Ionisation energy, electron affinity and band gap of films with (001) faces

The table lists the ionisation energy, electron affinity and band gap of 14 films with (001) faces. All values were calculated with revTPSS in VASP. Before these calculations, the structures had been relaxed with r2SCAN.

| crystal | crystal structure | film | ionisation energy (eV) | electron affinity (eV) | band gap (eV) |
|---|---|---|---|---|---|
| CaMoO4(001) | I4_1/a | 11.3 Å | 7.4 | 3.9 | 3.47 |
| CsClO4(001) | F-43m | 4.0 Å | 6.9 | 1.1 | 5.80 |
| Al2O3(001) | C2/m | 10.9 Å | 6.6 | 3.5 | 3.02 |
| SiGeO4(001) | P-42_1m | 11.2 Å | 6.3 | 5.1 | 1.27 |
| PbF2(001) | Pnma | 11.5 Å | 6.3 | 1.8 | 4.44 |
| SnO2(001) | P4_2/mnm | 4.8 Å | 6.2 | 5.5 | 0.70 |
| MgTi2O5(001) | Cmcm | 15.0 Å | 6.0 | 3.6 | 2.41 |
| CsAgCl2(001) | Cmcm | 11.1 Å | 5.4 | 2.5 | 2.92 |
| AlSiP3(001) | Pnma | 9.1 Å | 5.2 | 4.8 | 0.38 |
| Ag4WO4(001) | I4/mmm | 9.7 Å | 5.2 | 3.8 | 1.45 |
| PtSbAs(001) | P2_13 | 6.2 Å | 4.9 | 4.5 | 0.34 |
| SrS(001) | rock salt | 17.9 Å | 4.6 | 2.0 | 2.53 |
| Pb3Se2S(001) | Immm | 19.2 Å | 4.5 | 4.2 | 0.31 |
| PbS(001) | rock salt | 14.9 Å | 4.3 | 3.5 | 0.86 |

On the whole, the ionisation energy is higher in crystals whose band gap is larger. The trend is not without exceptions. Against this tendency, the ionisation energy of SrS(001) (4.6 eV) is lower than that of SnO2(001) (6.2 eV), although SrS(001) has a larger band gap (2.53 eV against 0.70 eV).